## Calculated density, volume per atom and degree of spin polarisation near the Fermi level of crystals that contain iodine

For 7 crystals that contain iodine I calculated the density, volume per atom and degree of spin polarisation near the Fermi level with vdW-DF-cx, using SIESTA, and the following table sets out the results. Unlike the other values, the mean atomic mass follows from the chemical formula and not from the calculations.

| crystal | density (g/cm³) | volume per atom (Å³) | degree of spin polarisation (%) | mean atomic mass (u) |
|---|---|---|---|---|
| CoI2 (CdI2 type) | 6.449 | 26.8 | 61.97 | 104 |
| FeI2 (CdI2 type) | 5.631 | 30.4 | 99.69 | 103 |
| VMoI6 (P-31m) | 5.540 | 34.0 | 69.90 | 114 |
| VGaAs2I2 (Cm) | 5.489 | 26.4 | 32.32 | 87 |
| ScVI6 (P-31m) | 5.000 | 35.6 | 99.61 | 107 |
| VAlAs2I2 (Cm) | 4.933 | 27.0 | 19.58 | 80 |
| ScVAs2I2 (Cm) | 4.894 | 28.3 | 75.77 | 83 |

If we sort the table by degree of spin polarisation near the Fermi level, VAlAs2I2 comes at one end with 19.58 % and FeI2 at the other with 99.69 %. If I compare two crystals from the table, the one with the higher degree of spin polarisation near the Fermi level more often than not has the larger volume per atom. Not every pair fits. For CoI2 and VAlAs2I2 the degree of spin polarisation near the Fermi level is 61.97 % and 19.58 %, the volume per atom 26.8 Å³ and 27.0 Å³, so CoI2 has the smaller volume per atom in spite of its higher degree of spin polarisation near the Fermi level. Among the 3 crystals that contain arsenic, the degree of spin polarisation near the Fermi level averages 42.56 %. Among the others it averages 82.79 %. Keep in mind that some of these crystals exist only on paper, and calculations like these do not show which of them can be made.